These 12 crystals that contain selenium are listed with their band gap and formation energy, which we calculated with r2SCAN in GPAW 26.7.0. Calculations like these do not tell us whether all of these crystals can actually be made. Some of them exist only on paper.

| crystal | structure | band gap (eV) | formation energy (eV/atom) |
|---|---|---|---|
| Y2Se3 | R-3c | 2.40 | −2.19 |
| Li2MgSnSe2S2 | Pc | 2.65 | −1.17 |
| ZnIn2TeSe3 | Cm | 1.10 | −0.69 |
| InTlSe2 | R3m | 0.58 | −0.64 |
| BaSr3H6Se12N2 | P-6 | 0.19 | −0.56 |
| Cd2PbTe2Se | Cm | 1.42 | −0.54 |
| Pb8Te4SeS3 | I4/mmm | 0.27 | −0.52 |
| Sn4Se3S | P4/mmm | 0.00 | −0.40 |
| Co4Se5S3 | R3 | 0.00 | −0.29 |
| Pd4Te5Se3 | R3 | 0.00 | −0.29 |
| InAgAuBSe4 | I-4 | 0.45 | −0.25 |
| Ge4Se3S | P4/mmm | 0.00 | −0.14 |

As the band gap goes up, the formation energy mostly goes down. InAgAuBSe4 breaks this: its band gap is larger than that of Sn4Se3S, 0.45 eV against 0.00 eV, yet its formation energy is higher, −0.25 eV/atom against −0.40 eV/atom.